Crystals that contain indium: elastic constant C44, Debye temperature and elastic constant C11

The table below lists the elastic constant C44, Debye temperature and elastic constant C11 of 15 crystals that contain indium. All values were calculated with GFN1-xTB in tblite.

| crystal | C44 (GPa) | elastic Debye temperature (K) | C11 (GPa) |
|---|---|---|---|
| Al4InP5 (R3m) | 29.1 | 405.49 | 117 |
| Al3GaIn2P6 (P3m1) | 25.3 | 357.90 | 114 |
| Al2GaIn2P5 (R3m) | 27.4 | 344.05 | 116 |
| Al2GaIn3P6 (P3m1) | 26.8 | 325.86 | 111 |
| In4AsP3 (R-3m) | 93.0 | 325.66 | 160 |
| AlGa2In3P6 (P31m) | 25.1 | 323.70 | 114 |
| AlGaIn2P4 (P-4m2) | 38.7 | 322.23 | 120 |
| AlGaIn2P4 (P3m1) | 23.9 | 320.23 | 110 |
| AlGa2In3P6 (P3m1) | 24.2 | 317.45 | 110 |
| Al2In3P5 (I-4m2) | 35.9 | 313.56 | 113 |
| AlIn2P3 (I-4m2) | 35.7 | 305.13 | 113 |
| In4P3N (P-43m) | 30.3 | 260.60 | 92 |
| Ga4InAs5 (R3m) | 22.1 | 257.72 | 96 |
| In3AsP2 (P-4m2) | 24.3 | 222.00 | 93 |
| In4AsN3 (P-43m) | 14.8 | 200.28 | 93 |

The Debye temperature ranges from 200.28 K for In4AsN3 to 405.49 K for Al4InP5. Crystals with a higher Debye temperature mostly have a higher elastic constant C11 as well, though this is a tendency and not a strict rule. The trend does not hold for Al3GaIn2P6 and AlGaIn2P4 (P-4m2). The Debye temperature is 357.90 K for Al3GaIn2P6 and 322.23 K for AlGaIn2P4 (P-4m2), while the elastic constant C11 is 114 GPa and 120 GPa respectively, so the elastic constant C11 of Al3GaIn2P6 is lower. Likewise, AlGaIn2P4 (P3m1) has a higher Debye temperature than AlIn2P3 (320.23 K and 305.13 K), but its elastic constant C11 is lower than that of AlIn2P3: 110 GPa for AlGaIn2P4 (P3m1) compared with 113 GPa for AlIn2P3.